### The change in volume per atom, distance to the site's neighbours and density of states near the Fermi level of point defects in crystals that contain nitrogen

Using r2SCAN as implemented in VASP, the change in volume per atom, distance to the site's neighbours and density of states near the Fermi level were computed for 10 point defects in crystals that contain nitrogen. The table summarizes these values.

```
crystal    crystal structure                      defect  change in volume (%)  mean distance to neighbours (Å)  DOS within 0.4 eV of the Fermi level (states/eV per atom)
Zr2Hf2CN3               R-3m  Sn-doped, cell of 32 atoms                  1.82                             2.41                                                        0.3
HfN                rock salt                    6.25% Cd                  1.07                             2.33                                                        0.3
Sc3TiN4                Pm-3m                    8.33% Cd                  1.24                             2.32                                                        0.2
Hf5TiC2N4               C2/m                      10% Zr                  0.40                             2.30                                                        0.3
HfTi2N3                P-3m1                      25% Mo                  0.86                             2.20                                                        0.4
Ti4AlN5                 R-3m                       20% O                  0.76                             2.20                                                        0.3
WMo3N4                 P-3m1   V-doped, cell of 32 atoms                 −0.85                             2.18                                                        0.4
ZrWN2                    P-6                    11.1% Ti                 −1.20                             2.18                                                        0.2
TiN                rock salt                     3.7% Sc                  0.64                             2.17                                                        0.4
TiWN2                   P3m1                       25% O                 −0.29                             2.15                                                        0.5
```

In general, the distance to the site's neighbours is larger where the change in volume per atom is larger, with some exceptions. A case that does not fit is that of TiWN2 with 25% O and ZrWN2 with 11.1% Ti. The change in volume per atom is −0.29 % for TiWN2 with 25% O and −1.20 % for ZrWN2 with 11.1% Ti, and the distance to the site's neighbours is 2.15 Å and 2.18 Å, so the crystal with the larger change in volume per atom here has the smaller distance to the site's neighbours. The 3 crystals that contain tungsten have a mean change in volume per atom of −0.78 %, compared with 0.97 % for the others. Of all the entries, ZrWN2 with 11.1% Ti shows the smallest change in volume per atom and Sn-doped Zr2Hf2CN3 the largest, with values of −1.20 % and 1.82 % respectively.